## Data on density, elastic constant C11 and elastic constant C44 for crystals of space group P3m1

The table lists the density, elastic constant C11 and elastic constant C44 of 16 crystals of space group P3m1, calculated with PET-OMat-S in UPET. The mean atomic mass is not a calculated result but follows from the chemical formula.

```
crystal,mean atomic mass (u),density (g/cm³),C11 (GPa),C44 (GPa)
Zr2VCN2,46,6.7,428.86,159.7
Zr2TiMoN4,48,7.1,405.73,109.7
ZrHfVN3,60,9.2,384.42,167.4
Zn2SeS,60,4.6,103.15,25.4
Mg2AsI,63,3.8,76.68,5.4
VWC2,65,8.8,258.35,38.4
Cr2W2PN3,68,11.0,411.79,157.0
CdSnP2,73,4.6,80.47,21.3
VMnSbAs,76,6.9,85.84,90.3
RuWN2,78,11.3,291.28,26.7
Al6NiPt3,81,8.5,231.29,78.1
Ni7Pd2Sn3,82,9.8,240.20,16.6
Al2RhIr,87,9.8,266.13,21.4
Cd4Se3S,90,5.2,68.27,13.9
In2Ni2Au,109,10.4,146.22,30.4
Si2SnPb5,151,7.0,43.77,10.6
```

Among these crystals, the elastic constant C44 of ZrHfVN3 is highest, at 167.4 GPa. That of Mg2AsI is lowest, at 5.4 GPa. Crystals with a higher elastic constant C11 tend to have a higher elastic constant C44 as well. Compared with VMnSbAs, Al2RhIr has a higher elastic constant C11, 266.13 GPa against 85.84 GPa, and nevertheless a lower elastic constant C44, 21.4 GPa against 90.3 GPa. The 3 crystals that contain zirconium have a mean elastic constant C44 of 145.6 GPa, the others one of 41.2 GPa.